The table collects r2SCAN+D3(BJ) results from GPAW for the energy above the bulk and electron affinity of 13 sheets that contain selenium.

```
crystal             form  energy above the bulk (J/m²)  electron affinity (eV)
In6Te2Se3S      2 layers                          0.23                     4.3
SnSeS       single layer                          0.28                     5.2
Sn2Se3S         2 layers                          0.31                     5.3
In6Se5S     single layer                          0.25                     4.2
Sn3TeSe8        2 layers                          0.29                     5.4
GaIn2Se3        2 layers                          0.26                     4.2
HfTeSe          2 layers                          0.34                     4.8
AlSe            5 layers                          0.24                     3.5
Sn3Se4S2    single layer                          0.28                     5.2
GaSe            2 layers                          0.26                     3.6
Pt2Se3S         2 layers                          0.45                     4.7
Hf4TiSe10       2 layers                          0.37                     5.4
Sn3Se2S4        2 layers                          0.29                     5.2
```

The highest energy above the bulk belongs to Pt2Se3S, with 0.45 J/m². At the other end, the energy above the bulk of In6Te2Se3S is lowest, with 0.23 J/m². In most cases, the crystal with the higher energy above the bulk also has the larger electron affinity. The tendency does not hold for Pt2Se3S and Sn3TeSe8. With an energy above the bulk of 0.45 J/m², Pt2Se3S exceeds Sn3TeSe8 (0.29 J/m²) in this respect, but its electron affinity of 4.7 eV is smaller than that of Sn3TeSe8, which is 5.4 eV. For the 3 crystals that contain indium, we find a mean energy above the bulk of 0.25 J/m². The remaining crystals average 0.31 J/m².